A table of transverse speed of sound, maximum zone-centre phonon frequency without LO shift, density and lattice parameter a for crystals of space group Pmmm that contain nickel

The table lists transverse speed of sound, maximum zone-centre phonon frequency without LO shift, density and lattice parameter a for 10 crystals of space group Pmmm that contain nickel. All values were obtained from SevenNet-0 calculations in SevenNet.

| crystal | transverse speed of sound (km/s) | max. phonon at Γ, no LO shift (cm⁻¹) | density (g/cm³) | a (Å) |
|---|---|---|---|---|
| Fe2Ni5Pt | 2.246 | 249 | 10.7 | 3.583 |
| NiPdPtRu | 2.261 | 201 | 13.7 | 3.797 |
| FeCoNi2 | 2.411 | 270 | 8.8 | 2.489 |
| MnNi5PdPt | 2.311 | 260 | 10.9 | 3.678 |
| Mn2ZnAl4Ni | 2.830 | 381 | 5.3 | 2.782 |
| MnNi5CuPt | 2.183 | 251 | 10.7 | 3.690 |
| MnZnNiRh | 1.673 | 244 | 8.9 | 3.099 |
| Fe2Ni5Pd | 2.401 | 264 | 9.1 | 3.536 |
| Co2NiPd | 2.602 | 258 | 9.7 | 2.603 |
| MnCoNi5Cu | 2.395 | 260 | 8.8 | 3.622 |

The data show a tendency for maximum zone-centre phonon frequency without LO shift to be higher where transverse speed of sound is higher. This does not hold for NiPdPtRu and MnNi5CuPt: NiPdPtRu has the higher transverse speed of sound (2.261 km/s against 2.183 km/s), but its maximum zone-centre phonon frequency without LO shift is lower (201 cm⁻¹ against 251 cm⁻¹).